## Computed band gap, density, formation energy and volume per atom of some crystals of space group Amm2 that contain oxygen

For 18 crystals of space group Amm2 that contain oxygen, the following table gives the band gap, density, formation energy and volume per atom. All values were calculated with PBE, using the unnamed plane-wave code.

```
crystal,band gap (eV),density (g/cm³),formation energy (eV/atom),volume per atom (Å³)
Be3CdO4,2.29,4.371,-2.055,9.66
CsLuTi2O6,2.81,6.100,-2.818,13.60
Hf3NbO8,0.00,9.294,-3.112,11.26
ZrWO5,0.15,5.780,-2.584,14.57
HfCo2WO8,0.22,6.015,-1.699,13.99
Zr2HfTiO8,2.76,6.625,-3.243,11.21
HfMoO5,0.00,5.844,-2.446,14.39
TaNbO5,1.64,5.956,-2.739,14.09
TaPb2BiO6,1.90,8.281,-1.683,18.05
ScTaPb2O6,2.88,8.601,-2.343,14.21
BaTiO3,2.39,5.782,-3.104,13.40
Hf3TiO8,2.77,8.844,-3.257,11.13
CeGd3O4,0.00,7.053,-2.674,19.89
BaSrTa2O6,0.00,8.296,-2.697,13.67
TaNbSbAsO10,2.45,4.630,-1.859,16.15
Ba2Sr2RuMoO8,0.18,6.186,-2.320,14.86
LaTaPb2O6,2.68,7.391,-2.250,18.65
YTaPb2O6,2.84,7.997,-2.316,16.20
```

In this table, band gap and volume per atom show no clear relation to each other. Dividing the table into the 4 crystals that contain titanium and those that do not gives mean band gap values of 2.68 eV and 1.23 eV respectively. It is worth remembering that PBE tends to give band gaps smaller than those found by measurement. With PBE, volumes usually come out slightly too large, and densities correspondingly slightly too low.